### Maximum gap near the Fermi level, change in volume per atom and distance to the site's neighbours for bismuth-doped crystals: calculated values

For 7 bismuth-doped crystals, the maximum gap near the Fermi level, change in volume per atom and distance to the site's neighbours were calculated with r2SCAN, using VASP, and are collected in the following table.

| crystal | crystal structure | defect | max. gap near the Fermi level (eV) | change in volume (%) | mean distance to neighbours (Å) |
|---|---|---|---|---|---|
| Pb3O4 | Pbam | Bi-doped, cell of 28 atoms | 0.20 | 1.05 | 2.268 |
| CdAs2 | I4_122 | Bi-doped, cell of 24 atoms | 0.49 | 1.97 | 2.835 |
| SnPb4Te5 | R-3m | Bi-doped, cell of 30 atoms | 0.68 | -0.28 | 3.207 |
| GeSn3O8 | Pmmm | Bi-doped, cell of 24 atoms | 0.94 | 3.51 | 2.163 |
| In2O3 | R-3c | Bi-doped, cell of 40 atoms | 1.30 | 1.65 | 2.337 |
| MgCr2O4 | I4_1/amd | Bi-doped, cell of 28 atoms | 1.77 | 5.78 | 2.182 |
| Sr2SnO4 | Cmce | Bi-doped, cell of 28 atoms | 2.14 | 3.83 | 2.200 |

The change in volume per atom and the distance to the site's neighbours broadly run in opposite directions: the crystals with a larger change in volume per atom mostly have a smaller distance to the site's neighbours. Against this tendency, Bi-doped CdAs2 has a larger change in volume per atom than Bi-doped Pb3O4 (1.97 % against 1.05 %) and still a larger distance to the site's neighbours (2.835 Å against 2.268 Å). Of all crystals listed, Bi-doped MgCr2O4 has the largest change in volume per atom, at 5.78 %, and Bi-doped SnPb4Te5 the smallest, at -0.28 %.